For 6 point defects in crystals that contain fluorine, gap between filled and empty levels and maximum atomic spin moment were computed at the r2SCAN level using GPAW and are summarized in the table. The calculations used structures relaxed at the PBE level.

```
crystal    crystal structure                                                                     defect  gap between filled and empty levels (eV)  max. spin moment of an atom (μB)
KNiF3       cubic perovskite                                                                    16.7% O                                     0.000                             1.948
CsCdF3                  R-3m                              25% Au, +3% biaxial strain in the (111) plane                                     1.212                             0.641
KNaGeF6                F-43m                                                                    16.7% O                                     1.934                             0.549
NaYF4                   R-3m                                                                      25% O                                     1.499                             0.510
LiF                   I4/mmm  H interstitial, +0.5% biaxial strain in the (001) plane, cell of 33 atoms                                     3.646                             0.260
KBe2BO3F2                R32                                                K vacancy, cell of 35 atoms                                     0.000                             0.090
```

The maximum atomic spin moment ranges from 0.090 μB for the K vacancy in KBe2BO3F2 to 1.948 μB for KNiF3 with 16.7% O. No clear relation between maximum atomic spin moment and gap between filled and empty levels is apparent in this set.